The density, band gap and mean nearest-neighbour distance in the following table were computed in VASP 6.6.1 with PBEsol, for 7 crystals of space group I-42m.

| crystal | density (g/cm³) | band gap (eV) | mean nearest-neighbour distance (Å) |
|---|---|---|---|
| TiCu2HgTe4 | 6.545 | 0.00 | 2.59 |
| SrCaPb2S6 | 4.569 | 0.00 | 2.56 |
| Mn6Ga2Fe6AsP | 8.277 | 0.00 | 2.49 |
| CaCu2GeSe4 | 4.909 | 0.59 | 2.45 |
| KLaHf2O6 | 7.841 | 4.07 | 2.17 |
| LaSc2BiO6 | 6.863 | 2.22 | 2.14 |
| NaLaTi2O6 | 5.156 | 2.08 | 2.05 |

As a rule, a larger mean nearest-neighbour distance goes with a smaller band gap in this table, with some exceptions. This does not hold for KLaHf2O6 and NaLaTi2O6. Although KLaHf2O6 has a larger mean nearest-neighbour distance, 2.17 Å against 2.05 Å, its band gap of 4.07 eV is larger than the 2.08 eV of NaLaTi2O6. The 3 crystals that contain lanthanum have a mean band gap of 2.79 eV, the others one of 0.15 eV.